For this table we calculated the maximum zone-centre phonon frequency without LO shift and volume per atom of 10 crystals of space group Cmmm, using PET-OMat-S as implemented in UPET.

| crystal | max. phonon at Γ, no LO shift (cm⁻¹) | volume per atom (Å³) |
|---|---|---|
| HfTi2CrN4 | 615 | 9.920 |
| ZrHf2VN4 | 581 | 11.168 |
| YZr2InN4 | 549 | 12.919 |
| FeSiGe | 400 | 13.487 |
| NbWSi4 | 384 | 14.218 |
| GdGa2Ni | 269 | 18.572 |
| BaCd3O4 | 497 | 18.937 |
| Li6ICl5 | 384 | 19.043 |
| CaEuAl8 | 387 | 21.250 |
| Pb4SeS3 | 209 | 27.816 |

If you sort by maximum zone-centre phonon frequency without LO shift, HfTi2CrN4 comes out on top with 615 cm⁻¹, while Pb4SeS3 sits at the bottom with 209 cm⁻¹. Looking at maximum zone-centre phonon frequency without LO shift and volume per atom side by side, most crystals with a higher maximum zone-centre phonon frequency without LO shift show a smaller volume per atom.

An example that goes the other way: the maximum zone-centre phonon frequency without LO shift of CaEuAl8 (387 cm⁻¹) is higher than that of GdGa2Ni (269 cm⁻¹), and still CaEuAl8 has a larger volume per atom, 21.250 Å³ compared with 18.572 Å³. If you split the table, the 3 crystals that contain nitrogen come to a mean maximum zone-centre phonon frequency without LO shift of 582 cm⁻¹, compared with 361 cm⁻¹ for the rest.

Keep in mind that these results say nothing about whether each crystal can be made. Some are known only from calculations.